Here are 9 arsenic-doped crystals. Their distance to the site's neighbours and change in volume per atom were calculated with PBE in GPAW 26.7.0.

| crystal | crystal structure | defect | mean distance to neighbours (Å) | change in volume (%) |
|---|---|---|---|---|
| SiC7 | P-42m | As-doped, −1% biaxial strain in the (001) plane, cell of 32 atoms | 1.808 | 0.803 |
| SiC | wurtzite | As-doped, +1.5% biaxial strain in the (0001) plane, cell of 36 atoms | 2.242 | 1.691 |
| ZnBeS2 | P3m1 | As-doped, −3% biaxial strain in the (0001) plane, cell of 36 atoms | 2.256 | 0.687 |
| NbCu3Se4 | P-43m | As-doped, cell of 32 atoms | 2.453 | 0.051 |
| Ir2P | antifluorite | As-doped, cell of 24 atoms | 2.481 | 1.319 |
| SiGe3 | P3m1 | As-doped, cell of 36 atoms | 2.550 | 1.001 |
| Co4Si3Ge | R3 | As-doped, cell of 32 atoms | 2.595 | 0.144 |
| Ge4TeSe2S | R3m | As-doped, cell of 32 atoms | 2.621 | −1.452 |
| ZrSO | P4/nmm | As-doped, cell of 24 atoms | 2.958 | 1.152 |

At 1.691 %, the change in volume per atom of As-doped SiC is the largest here. The change in volume per atom of As-doped Ge4TeSe2S, −1.452 %, is the smallest. I see no consistent link between the change in volume per atom and the distance to the site's neighbours in these data. Split the table: the 3 crystals that contain germanium average −0.102 % in change in volume per atom, the others 0.951 %.